The table lists the elastic constant C44, shear modulus and minimum direct gap of 11 crystals that contain lithium, calculated with PBEsol in VASP 6.6.1.

\begin{tabular}{lrrr}
\hline
crystal & C44 (GPa) & shear modulus (GPa) & minimum direct gap (eV) \\
\hline
LiRuN (P6\_3mc) & 22.48 & 35 & 1.030 \\
LiCdAgSiSe4 (I-4) & 17.51 & 15 & 1.214 \\
SrLiP (P6\_3/mmc) & 40.72 & 39 & 1.367 \\
LiAg3H4F8 (R-3m) & 3.56 & 6 & 1.742 \\
KLiMgTe2 (I-4m2) & 3.08 & 8 & 2.308 \\
Li2Ag2BrCl3 (R3m) & 10.34 & 11 & 2.424 \\
LiInO2 (I4\_1/amd) & 70.48 & 57 & 2.557 \\
LiGeBS4 (I-4) & 33.60 & 23 & 2.881 \\
LiAgF2 (R-3m) & 0.74 & 15 & 3.102 \\
Na3LiI4 (P-43m) & 2.57 & 2 & 3.792 \\
Li3NbO4 (I-42m) & 46.93 & 32 & 5.311 \\
\hline
\end{tabular}

Of all entries, Li3NbO4 has the largest minimum direct gap (5.311 eV) and LiRuN the smallest (1.030 eV). No clear link between shear modulus and minimum direct gap appears in these data.